# Overview of density, band gap and volume per atom for crystals that contain niobium

Below are 8 crystals that contain niobium with their density, band gap and volume per atom, as calculated in SIESTA with PBEsol+U. Unlike the other columns, the mean atomic mass needs no calculation beyond the formula.

```
crystal,structure,density (g/cm³),band gap (eV),mean atomic mass (u),volume per atom (Å³)
NbVO5,Cm,4.1,1.7,32.0,13.021
Nb2MoO8,Cmm2,4.4,1.2,37.3,13.936
Nb2O5,C2/c,5.3,2.5,38.0,11.958
TaNb2VO10,P1,5.1,1.5,41.3,13.370
TaNbO5,Cm,6.1,1.8,50.6,13.834
TaNbO5,Pmn2_1,6.1,1.8,50.6,13.854
TaNbO5,Pmm2,6.1,1.7,50.6,13.808
TaNbO5,I4mm,4.5,1.1,50.6,18.814
```

There is a rough trend that the density is higher where the mean atomic mass is higher. TaNbO5 (I4mm) and Nb2O5 go the other way. Although the mean atomic mass of TaNbO5 (I4mm) (50.6 u) is higher than that of Nb2O5 (38.0 u), the density of TaNbO5 (I4mm) (4.5 g/cm³) is lower than that of Nb2O5 (5.3 g/cm³). The volume per atom explains this one. It is 18.814 Å³ for TaNbO5 (I4mm) and 11.958 Å³ for Nb2O5, and that difference outweighs the heavier atoms of TaNbO5 (I4mm), so TaNbO5 (I4mm) ends up less dense. With a mean atomic mass of 37.3 u for Nb2MoO8 and 38.0 u for Nb2O5, the two are almost equal there, yet the density is 4.4 g/cm³ against 5.3 g/cm³.